### Crystals of four elements: mean nearest-neighbour distance and density

Using GPAW at the PBE level, the mean nearest-neighbour distance and density were obtained for 10 crystals of four elements. They are listed below. The mean atomic mass is fixed by the formula and is not an output of the calculations.

| crystal | mean nearest-neighbour distance (Å) | density (g/cm³) | mean atomic mass (u) |
|---|---|---|---|
| CuPdIr2B2 (Cc) | 2.143 | 13.014 | 96 |
| RbK3Cl2F2 (Pm) | 2.744 | 2.211 | 39 |
| CrReW2O12 (I4/mmm) | 1.858 | 6.185 | 50 |
| SnPb3Se2S2 (Cmmm) | 3.017 | 7.142 | 120 |
| Sn2Pb2TeS3 (Pmmm) | 2.987 | 6.460 | 109 |
| CsRbSn2I6 (P4/mmm) | 3.400 | 4.061 | 122 |
| GeBi2Te3Se (Imm2) | 2.842 | 6.560 | 136 |
| NiIrRu2Ge2 (P-4m2) | 2.449 | 11.646 | 100 |
| ZrTa2WC4 (Cmmm) | 2.225 | 12.509 | 86 |
| CsBiTeSe (Pmm2) | 3.071 | 4.414 | 137 |

Of all the entries, CsRbSn2I6 has the largest mean nearest-neighbour distance, at 3.400 Å. The smallest is that of CrReW2O12, at 1.858 Å. On the whole, the mean nearest-neighbour distance is larger where the mean atomic mass is higher. The tendency does not hold for CuPdIr2B2 and RbK3Cl2F2. Although CuPdIr2B2 has the higher mean atomic mass of the two (96 u, 39 u), its mean nearest-neighbour distance of 2.143 Å is smaller than the 2.744 Å of RbK3Cl2F2. GeBi2Te3Se and SnPb3Se2S2 are a further exception. GeBi2Te3Se has the higher mean atomic mass (136 u against 120 u), yet its mean nearest-neighbour distance of 2.842 Å is smaller than that of SnPb3Se2S2, which is 3.017 Å.